Crystals of space group Pmm2: maximum lasting d-shell moment, quasiparticle mass enhancement and Sommerfeld coefficient

Listed: 16 crystals of space group Pmm2, with their maximum lasting d-shell moment, quasiparticle mass enhancement and Sommerfeld coefficient from PBEsol+DMFT calculations in w2dynamics 1.1.5 on the bands of Quantum ESPRESSO 7.5. All structures were first relaxed with r2SCAN. The DMFT results are for the paramagnetic state at 600 K.

| crystal | max. lasting moment of a d shell (μB) | mass enhancement | Sommerfeld coefficient γ (mJ/(K²·mol of atoms)) |
|---|---|---|---|
| TaMoN2 | 0.10 | 1.091 | 1.0 |
| Ta2WMoN4 | 0.12 | 1.059 | 1.1 |
| HfTa2NbN4 | 0.13 | 1.044 | 1.1 |
| AgPtMo2 | 0.13 | 1.113 | 1.6 |
| Nb2SeS | 0.12 | 1.121 | 1.6 |
| Mo2AsN | 0.17 | 1.146 | 1.7 |
| Co6NiRh | 0.85 | 2.159 | 14.3 |
| Cu3SbS4 | 0.01 | 1.002 | 1.0 |
| Ta2NbVN4 | 0.08 | 1.122 | 0.1 |
| Ti2WMoSi4 | 0.12 | 1.108 | 1.2 |
| Co6NiPd | 0.96 | 2.423 | 18.2 |
| TaNbCN | 0.08 | 1.046 | 1.3 |
| VWSiC | 0.21 | 1.156 | 1.4 |
| TaNbN2 | 0.05 | 1.040 | 0.1 |
| TiTaCN | 0.17 | 1.107 | 2.1 |
| Co6NiPt | 0.98 | 2.378 | 18.1 |

Range of the maximum lasting d-shell moment: from 0.01 μB for Cu3SbS4 to 0.98 μB for Co6NiPt. Sommerfeld coefficient and maximum lasting d-shell moment mostly rise together: a larger Sommerfeld coefficient usually means a larger maximum lasting d-shell moment. An exception: the Sommerfeld coefficient of Nb2SeS is larger than that of HfTa2NbN4 (1.6 mJ/(K²·mol of atoms) against 1.1 mJ/(K²·mol of atoms)), but its maximum lasting d-shell moment is smaller (0.12 μB against 0.13 μB). Average maximum lasting d-shell moment of the 3 crystals that contain cobalt: 0.93 μB. Of the others: 0.11 μB.